This table holds the ionisation energy and band gap for 12 films that contain indium. None of it is measured: the numbers were computed with HSE06+D3(BJ), using VASP 6.6.1. We did not relax the structures again here. They come from an earlier relaxation with PBEsol.

```
crystal	crystal structure	film	ionisation energy (eV)	band gap (eV)
In2O3(0001)	P3_121	9.8 Å	7.96	1.8
In2S3(0001)	R-3c	11.7 Å	7.41	1.7
LiInTe2(11-20)	P3m1	6.8 Å	5.97	2.0
InN(11-20)	wurtzite	7.1 Å	5.89	1.3
Al2In3SbAs4(010)	Cm	6.4 Å	5.43	0.9
GaInSbP(11-20)	R3m	8.5 Å	5.24	1.6
InAs(110)	zinc blende	10.7 Å	5.24	1.3
GaInSb2(100)	Pmn2_1	8.9 Å	5.14	1.5
AlGa2InSb4(11-20)	P3m1	11.0 Å	5.11	1.4
In3SbP2(100)	I-4m2	6.5 Å	5.04	0.7
In3Sb2P(010)	Imm2	13.4 Å	4.94	1.0
InSb(10-10)	wurtzite	15.9 Å	4.86	1.0
```

On the whole, the band gap goes up as the ionisation energy goes up. Expect some exceptions. For Al2In3SbAs4(010) and AlGa2InSb4(11-20) the rule breaks down. The ionisation energy is 5.43 eV for Al2In3SbAs4(010) and 5.11 eV for AlGa2InSb4(11-20), while the band gap is 0.9 eV for Al2In3SbAs4(010) and 1.4 eV for AlGa2InSb4(11-20), so the band gap of Al2In3SbAs4(010) is smaller. Although GaInSb2(100) and In3SbP2(100) are close in ionisation energy (5.14 eV and 5.04 eV), they are well apart in band gap (1.5 eV and 0.7 eV).